### Crystals of two elements, with calculated Poisson's ratio, product of resistivity and mean free path and elastic constant C12

This table lists the Poisson's ratio, product of resistivity and mean free path and elastic constant C12 of 16 crystals of two elements. All values were calculated with PBEsol in VASP 6.6.1.

| crystal | structure | Poisson's ratio | resistivity × mean free path (×10⁻¹⁶ Ω m²) | C12 (GPa) |
|---|---|---|---|---|
| CuMo3 | Cu3Au type | 0.3503 | 7.245 | 229.89 |
| RuO2 | rutile | 0.3471 | 11.619 | 270.75 |
| NaPb3 | Cu3Au type | 0.3455 | 9.567 | 32.81 |
| NiPt3 | Cu3Au type | 0.3363 | 4.394 | 222.15 |
| Pd3Ir | Cu3Au type | 0.3273 | 4.429 | 208.45 |
| V2C | P-3m1 | 0.3249 | 24.080 | 139.37 |
| Ni2B | I4/mcm | 0.3219 | 7.776 | 232.22 |
| ScIn3 | Cu3Au type | 0.3193 | 10.464 | 46.89 |
| Ni2Pd | P-3m1 | 0.3167 | 4.742 | 155.60 |
| LuPd3 | Cu3Au type | 0.3127 | 12.049 | 128.02 |
| Zr3C2 | P-3m1 | 0.3119 | 17.432 | 97.86 |
| LiCd | Fd-3m | 0.3101 | 9.996 | 37.49 |
| LaPt2 | cubic Laves | 0.3092 | 24.967 | 128.57 |
| PdRu | P4/mmm | 0.2976 | 3.963 | 184.01 |
| PdIr3 | Cu3Au type | 0.2967 | 3.673 | 257.14 |
| RhRu3 | P-6m2 | 0.2635 | 5.452 | 207.47 |

In this table the Poisson's ratio and the elastic constant C12 show no clear relation. The highest Poisson's ratio here is that of CuMo3, 0.3503, and the lowest is that of RhRu3, 0.2635.